The table lists the density of states near the Fermi level, change in volume per atom and distance to the site's neighbours of 14 point defects in crystals that contain copper, which we calculate with r2SCAN in VASP.

\begin{tabular}{lrrrrr}
\hline
crystal & crystal structure & defect & DOS within 0.4 eV of the Fermi level (states/eV per atom) & change in volume (\%) & mean distance to neighbours (Å) \\
\hline
Cu2SeBr & R3m & 14.3\% Cl & 0.533 & -1.01 & 2.402 \\
ZrAlCu & Imma & 25\% Hf & 0.891 & -0.71 & 3.046 \\
Al5CuWMo & P4/mmm & Mn-doped, cell of 32 atoms & 0.168 & -0.68 & 2.653 \\
Ni3Cu3Sn2 & Pm & 25\% Cd & 0.521 & -0.36 & 2.683 \\
Al6CuPt2 & P-3m1 & 4.17\% Ge & 0.315 & 0.07 & 2.791 \\
Al3CoCuIr & P4mm & Ga-doped, cell of 24 atoms & 0.226 & 0.19 & 2.590 \\
ZnCuO2 & P3m1 & 11.1\% Ga & 0.658 & 0.40 & 1.865 \\
Al3NiCu & P-3m1 & Li-doped, cell of 30 atoms & 0.191 & 0.53 & 2.591 \\
InCuTeS & R3m & Pt-doped, cell of 28 atoms & 0.284 & 0.79 & 2.524 \\
CuPdP & P-62m & 11.1\% S & 0.398 & 1.46 & 2.606 \\
CuPt & R-3m & 25\% Ag & 0.425 & 1.57 & 2.698 \\
CuS & P6\_3/mmc & 16.7\% As & 0.324 & 1.61 & 2.329 \\
Al5Cu & P-3m1 & Ag-doped, cell of 24 atoms & 0.374 & 1.69 & 2.747 \\
Ca2Cu6P5 & I4/mmm & 10\% Te & 0.312 & 7.84 & 2.768 \\
\hline
\end{tabular}

We find no clear connection between the change in volume per atom and the density of states near the Fermi level of these crystals. The highest density of states near the Fermi level belongs to ZrAlCu with 25% Hf, with 0.891 states/eV per atom. At the other end, the density of states near the Fermi level of Mn-doped Al5CuWMo is lowest, with 0.168 states/eV per atom.